Ran 7 films with (0001) faces that contain oxygen in SIESTA 5.4.2 with PBE. The table lists the resulting band gap, electron affinity, surface energy and ionisation energy.

```
crystal	crystal structure	film	band gap (eV)	electron affinity (eV)	surface energy (J/m²)	ionisation energy (eV)
Sc2O3(0001)	P-3m1	5.5 Å	3.873	3.0	0.537	6.891
Ga2O3(0001)	R-3c	6.8 Å	2.862	4.2	0.926	7.047
YOF(0001)	R-3m	12.5 Å	4.546	1.5	1.049	6.092
GaInO3(0001)	R-3	4.8 Å	1.291	3.9	1.183	5.209
Y2O3(0001)	R-3c	7.6 Å	3.075	0.7	1.420	3.787
Al2O3(0001)	R-3c	8.7 Å	4.852	1.7	1.811	6.585
SiO2(0001)	P3_221	9.1 Å	3.642	4.8	2.345	8.392
```

Largest value of electron affinity is for SiO2(0001) (4.8 eV). Smallest is for Y2O3(0001) (0.7 eV). Most crystals here follow one pattern. The larger the electron affinity, the higher the ionisation energy. A few break it. GaInO3(0001) is an exception with respect to Al2O3(0001). Its electron affinity is larger (3.9 eV against 1.7 eV), but its ionisation energy is lower (5.209 eV against 6.585 eV).